Calculations with TPSS, run in VASP 6.6.1, provide the volume per atom, density and band gap of the 9 crystals of three elements listed below. The mean atomic mass is not a result of the calculations but follows directly from the chemical formula.

| crystal | structure | volume per atom (Å³) | density (g/cm³) | mean atomic mass (u) | band gap (eV) |
|---|---|---|---|---|---|
| LaLuO3 | P3m1 | 14.50 | 8.286 | 72 | 4.249 |
| YNbO4 | P2_1 | 12.22 | 5.568 | 41 | 2.480 |
| SrTiO3 | R-3c | 12.11 | 5.033 | 37 | 1.995 |
| Zn3CdS4 | P-43m | 21.38 | 4.240 | 55 | 1.891 |
| CaMg2Bi2 | P-3m1 | 30.40 | 5.535 | 101 | 0.617 |
| Ti3NbCo12 | Cmmm | 11.28 | 8.682 | 59 | 0.000 |
| VMoN2 | P312 | 9.38 | 7.739 | 44 | 0.000 |
| CaSn2Sb2 | P-3m1 | 32.24 | 5.367 | 104 | 0.000 |
| Pt4Si3Ge5 | P-43m | 17.61 | 9.647 | 102 | 0.000 |

- The volume per atom is largest for CaSn2Sb2, with 32.24 Å³, and smallest for VMoN2, with 9.38 Å³.
- As a rule, those crystals whose volume per atom is larger also have a mean atomic mass that is higher.
- Not every crystal fits. YNbO4 has a larger volume per atom than Ti3NbCo12 (12.22 Å³ against 11.28 Å³), but a lower mean atomic mass (41 u against 59 u).
- SrTiO3 and VMoN2 also run against the tendency: the volume per atom is larger for SrTiO3, at 12.11 Å³ compared with 9.38 Å³, while the mean atomic mass of SrTiO3, 37 u, is lower than that of VMoN2, 44 u.
- Averaged over the 3 crystals that contain oxygen, the volume per atom is 12.94 Å³. For the remaining crystals the average is 20.38 Å³.